### Electron affinity and band gap of selected films with (11-20) faces

The table lists the electron affinity and band gap of 14 films with (11-20) faces, calculated at the RPBE level with SIESTA. The crystal structures were relaxed beforehand with PBEsol.

```
crystal            crystal structure    film  electron affinity (eV)  band gap (eV)
LaMg2TaO6(11-20)                 R-3   8.4 Å                    1.74           3.47
MgZn3S4(11-20)                  P3m1   7.7 Å                    2.86           3.35
NaScO2(11-20)                   R-3m   4.7 Å                    1.07           2.71
MgCd3Se3S(11-20)                 R3m   6.4 Å                    3.55           2.13
TaCuO3(11-20)                   R-3c   5.2 Å                    3.30           2.10
AlIn3P4(11-20)                  P3m1   8.1 Å                    3.38           1.90
Li2AlAuAs2(11-20)                R3m   4.3 Å                    2.54           1.87
ZnHg4Se5(11-20)                  R3m   4.3 Å                    3.41           1.80
ZnHgSeS(11-20)                  P3m1   8.1 Å                    4.04           1.70
GaInN2(11-20)                   P3m1   6.7 Å                    4.11           1.09
MgGeN2(11-20)                   P3m1   8.0 Å                    3.69           0.84
Ga4InSb5(11-20)                  R3m   8.8 Å                    3.61           0.74
GeTe(11-20)                      R3m  12.5 Å                    3.71           0.63
Al5AsP2N2(11-20)                 R3m   5.4 Å                    4.38           0.55
```

The data indicate an inverse tendency: where the band gap is larger, the electron affinity is mostly smaller. One departure from the trend concerns MgCd3Se3S(11-20) and Li2AlAuAs2(11-20): the band gap of MgCd3Se3S(11-20) is larger (2.13 eV versus 1.87 eV), yet its electron affinity (3.55 eV) is larger than that of Li2AlAuAs2(11-20) (2.54 eV). Another deviation is found for ZnHgSeS(11-20) relative to Ga4InSb5(11-20). Despite a larger band gap (1.70 eV versus 0.74 eV), ZnHgSeS(11-20) has an electron affinity of 4.04 eV, which is larger than the 3.61 eV obtained for Ga4InSb5(11-20).